### Computed density of states near the Fermi level and Fermi velocity for crystals that contain nickel

Calculated values of density of states near the Fermi level and Fermi velocity for 16 crystals that contain nickel are collected in the table. All calculations used r2SCAN and were run in VASP. The calculations rest on structures relaxed earlier with PBEsol.

| crystal | DOS within 0.2 eV of the Fermi level (states/eV per atom) | mean Fermi velocity (×10⁵ m/s) |
|---|---|---|
| MnCoNi (P3m1) | 1.1 | 2.30 |
| NiAgPBr (R3m) | 0.6 | 2.62 |
| ZrTiNi2 (Pm) | 0.6 | 2.72 |
| AlNiCuRu (P4mm) | 0.9 | 2.72 |
| Ni3Sb (Cu3Au type) | 0.8 | 2.79 |
| HfFeCoNi (Pmm2) | 0.6 | 2.94 |
| CoNi2Pt (P2/m) | 0.9 | 3.26 |
| Co2NiIr (P3m1) | 0.9 | 3.29 |
| Al2CoNi (P4/mmm) | 0.5 | 3.65 |
| FeNi (C2/m) | 0.7 | 3.77 |
| MnFeNi2 (I-4m2) | 0.4 | 4.69 |
| MnNi2Sb (Heusler) | 0.5 | 5.02 |
| NiTeSe (P3m1) | 0.4 | 5.60 |
| NiIrSi2 (Pmm2) | 0.3 | 5.68 |
| AlNi (R-3m) | 0.4 | 6.67 |
| HfNi2Sb (Heusler) | 0.3 | 7.01 |

No crystal in the table exceeds HfNi2Sb in Fermi velocity, at 7.01 ×10⁵ m/s, and none falls below MnCoNi, at 2.30 ×10⁵ m/s. Ordered by Fermi velocity, the crystals fall roughly into the reverse order of density of states near the Fermi level. The trend does not hold for CoNi2Pt relative to NiAgPBr. The Fermi velocity is higher for CoNi2Pt (3.26 ×10⁵ m/s) than for NiAgPBr (2.62 ×10⁵ m/s), while the density of states near the Fermi level is higher for CoNi2Pt (0.9 states/eV per atom) than for NiAgPBr (0.6 states/eV per atom). The same irregularity appears for Co2NiIr relative to ZrTiNi2: a higher Fermi velocity of 3.29 ×10⁵ m/s, compared with 2.72 ×10⁵ m/s, goes with a higher density of states near the Fermi level of 0.9 states/eV per atom, compared with 0.6 states/eV per atom. A mean Fermi velocity of 3.09 ×10⁵ m/s is found for the 5 crystals that contain cobalt, compared with 4.48 ×10⁵ m/s for all others.